## Ionisation energy, electron affinity and band gap of films with (11-20) faces

The ionisation energy, electron affinity and band gap given below for 19 films with (11-20) faces were obtained from HSE06@PBE calculations performed with GPAW. The structures employed here were taken from earlier relaxations performed with PBE.

```
crystal	crystal structure	film	ionisation energy (eV)	electron affinity (eV)	band gap (eV)
Zn2SeS(11-20)	R3m	3.9 Å	6.759	3.111	3.648
CdS(11-20)	wurtzite	4.2 Å	6.855	3.623	3.232
ZnO(11-20)	wurtzite	6.6 Å	7.617	4.540	3.077
GaAlN2(11-20)	R3m	7.9 Å	6.493	3.445	3.048
ZnHgS2(11-20)	R3m	4.0 Å	6.663	3.844	2.818
ZnBeTeS(11-20)	R3m	7.8 Å	5.796	3.031	2.765
Li4IN(11-20)	R-3m	7.7 Å	4.715	2.035	2.679
Al2AsP(11-20)	P3m1	7.9 Å	6.075	3.557	2.518
Al2InAs3(11-20)	P3m1	4.2 Å	5.862	3.362	2.500
ZnCdO2(11-20)	P3m1	5.2 Å	7.097	4.628	2.469
Al3SbAs2(11-20)	P3m1	4.2 Å	5.833	3.398	2.435
ZnSiN2(11-20)	R3m	4.6 Å	6.548	4.257	2.290
BaSrO2(11-20)	R-3m	5.7 Å	3.782	1.498	2.284
GaAlP2(11-20)	P3m1	11.7 Å	6.010	3.788	2.222
InAlN2(11-20)	P3m1	6.7 Å	6.170	4.097	2.073
Cs2O(11-20)	R-3m	8.5 Å	3.128	1.265	1.863
InP(11-20)	wurtzite	14.7 Å	5.609	3.981	1.628
Li3P(11-20)	P6_3/mmc	4.2 Å	3.555	2.127	1.428
Li3As(11-20)	P6/mmm	6.8 Å	4.397	3.157	1.240
```

In most cases, a crystal whose ionisation energy is higher also has a band gap that is larger. A comparison of InAlN2(11-20) and Li4IN(11-20) runs against this tendency. InAlN2(11-20) has the higher ionisation energy of the two (6.170 eV against 4.715 eV), while its band gap (2.073 eV) is smaller than that of Li4IN(11-20) (2.679 eV). The mean band gap is 3.116 eV for the 4 crystals that contain sulfur and 2.250 eV for those that do not.